**Calculated bulk modulus and volume per atom of crystals that contain silicon**

Listed below are the bulk modulus and volume per atom of 7 crystals that contain silicon. All values were obtained from r2SCAN+rVV10 calculations in VASP.

| crystal | structure | bulk modulus (GPa) | volume per atom (Å³) |
|---|---|---|---|
| SiSn7 | P-43m | 49.48 | 32.8 |
| InSiTe3 | P-31m | 26.98 | 31.4 |
| Si7Sn | I-42m | 89.53 | 21.6 |
| Si3Ge | P-4m2 | 93.81 | 20.6 |
| Si5Ge2C | P-42m | 109.18 | 17.7 |
| Si5C3 | P-43m | 170.69 | 12.5 |
| ZrSiO4 | I-4m2 | 212.66 | 11.4 |

The volume per atom tends to decrease as the bulk modulus increases: crystals whose bulk modulus is higher mostly have a smaller volume per atom. SiSn7 and InSiTe3 do not follow this trend. SiSn7 has the higher bulk modulus (49.48 GPa against 26.98 GPa), but its volume per atom is larger (32.8 Å³ against 31.4 Å³). SiSn7 has the largest volume per atom of all entries, 32.8 Å³, while ZrSiO4 has the smallest volume per atom, 11.4 Å³.